**Bulk modulus, elastic constant C33 and volume per atom of crystals of four elements**

Calculations with PBEsol in the unnamed code gave the bulk modulus, elastic constant C33 and volume per atom of 13 crystals of four elements, which are collected in the table.

```
crystal                bulk modulus (GPa)  C33 (GPa)  volume per atom (Å³)
LuAl2GaO6 (R3)                     197.78        293                   9.9
ZrTiVN3 (I4mm)                     279.25        515                  10.0
LiTiCo6C2 (P4/mmm)                 224.84        385                  10.1
ScAlBi2O6 (P4/mmm)                 181.73        330                  11.7
Al3NiCuIr (P4mm)                   179.29        247                  12.7
Sc2Zn4FeGe2 (I4/mmm)                95.87        145                  16.4
InB2SbP2 (P3m1)                     90.30        230                  17.9
AlGa5SbP5 (P3m1)                    75.59        160                  21.4
Ba2Mn2As2O (P6_3/mmc)               54.76         83                  23.0
In5AsP3N (R3m)                      69.10        132                  23.8
AlInAsP (P3m1)                      68.72        141                  24.0
Sc3AgAs2Se2 (P-4m2)                 56.47         55                  27.0
AlGaIn2Sb4 (P-4m2)                  46.05         66                  31.6
```

As a tendency, the crystals whose bulk modulus is higher show a smaller volume per atom. Compared with Ba2Mn2As2O, AlInAsP has a higher bulk modulus, 68.72 GPa against 54.76 GPa. Its volume per atom, however, is larger: 24.0 Å³ against 23.0 Å³. The largest volume per atom in the table is that of AlGaIn2Sb4, at 31.6 Å³, and the smallest is that of LuAl2GaO6, at 9.9 Å³.